## Calculated formation energy, Fermi velocity and density of states near the Fermi level of crystals that contain nickel

The table lists formation energy, Fermi velocity and density of states near the Fermi level for 16 crystals that contain nickel. All values were calculated with PBE in VASP 6.6.1. These results say nothing about whether every crystal here can be made. Some are known only on paper.

| crystal | structure | formation energy (eV/atom) | mean Fermi velocity (×10⁵ m/s) | DOS within 0.2 eV of the Fermi level (states/eV per atom) |
|---|---|---|---|---|
| VNiF | R3m | −0.967 | 2.55 | 1.0 |
| NiCuRu | Fmm2 | 0.287 | 2.57 | 1.4 |
| FeNiAuPt | Pmmm | −0.033 | 2.65 | 1.0 |
| NiPt2Rh | P3m1 | 0.039 | 2.87 | 1.7 |
| CoNiPt2 | Cmmm | −0.090 | 2.96 | 1.3 |
| NiPdW2 | Pmmm | 0.110 | 3.35 | 1.0 |
| NiPtRu2 | Cmmm | 0.142 | 3.39 | 1.6 |
| TiGaNiCu | P4mm | −0.268 | 3.52 | 0.5 |
| Mn2CdNi | P4/mmm | 0.129 | 3.68 | 0.7 |
| Ni2AuSn | P4/mmm | −0.102 | 3.68 | 0.6 |
| InNiCuPd | F-43m | −0.180 | 5.99 | 0.5 |
| AlNiCu | Imm2 | −0.349 | 6.20 | 0.5 |
| NiS | rock salt | −0.213 | 6.56 | 0.7 |
| Zn2NiCu | Pmmm | −0.161 | 6.61 | 0.4 |
| Zn2NiCu | P4/mmm | −0.163 | 6.81 | 0.4 |
| NiAuSn2 | P-3m1 | −0.231 | 7.09 | 0.5 |

On the whole, density of states near the Fermi level runs against Fermi velocity: where the Fermi velocity is higher, the density of states near the Fermi level tends to be lower. NiPtRu2 and VNiF go against this: NiPtRu2 has the higher Fermi velocity of the two (3.39 ×10⁵ m/s against 2.55 ×10⁵ m/s), yet its density of states near the Fermi level is higher, 1.6 states/eV per atom against 1.0 states/eV per atom. The mean Fermi velocity is 2.97 ×10⁵ m/s among the 4 crystals that contain platinum and 4.88 ×10⁵ m/s among the others.